We calculated volume per atom and minimum direct gap for 19 crystals that contain sodium with PBEsol, using VASP 6.6.1. The table gives the results.

| crystal | volume per atom (Å³) | minimum direct gap (eV) |
|---|---|---|
| Na3VTe4 (P-43m) | 52.89 | 1.1 |
| Rb2NaSbCl6 (Fm-3m) | 30.01 | 3.2 |
| NaCaAs (P4/nmm) | 29.48 | 1.3 |
| NaMgBi (P4/nmm) | 28.48 | 0.2 |
| NaAg2IBr2 (P3m1) | 25.52 | 1.2 |
| NaBr (CsCl type) | 24.42 | 3.5 |
| BaNa2SiS4 (I-42m) | 24.00 | 2.9 |
| Na4BrCl3 (Pm-3m) | 22.94 | 4.7 |
| NaPt2S3 (R-3m) | 20.32 | 1.0 |
| NaScS2 (R-3m) | 19.65 | 2.4 |
| CsNaSeO4 (P-3m1) | 17.84 | 3.5 |
| Na2PbO2 (P2_12_12_1) | 16.66 | 2.3 |
| K2NaInF6 (Fm-3m) | 15.78 | 5.4 |
| Ba2NaIO6 (Fm-3m) | 14.33 | 2.5 |
| Ba2NaBrO6 (Fm-3m) | 13.55 | 0.8 |
| Na2InH4BrO4 (P4/nmm) | 13.53 | 3.3 |
| NaLiLa2Hf4O12 (P1) | 12.87 | 3.9 |
| KNaNb2O6 (R3m) | 12.59 | 2.2 |
| NaLiZrMoO6 (R3) | 11.64 | 2.4 |

Across these crystals, the volume per atom gives no clear indication of the minimum direct gap. K2NaInF6 has the largest minimum direct gap in the table, 5.4 eV. The smallest minimum direct gap, 0.2 eV, belongs to NaMgBi.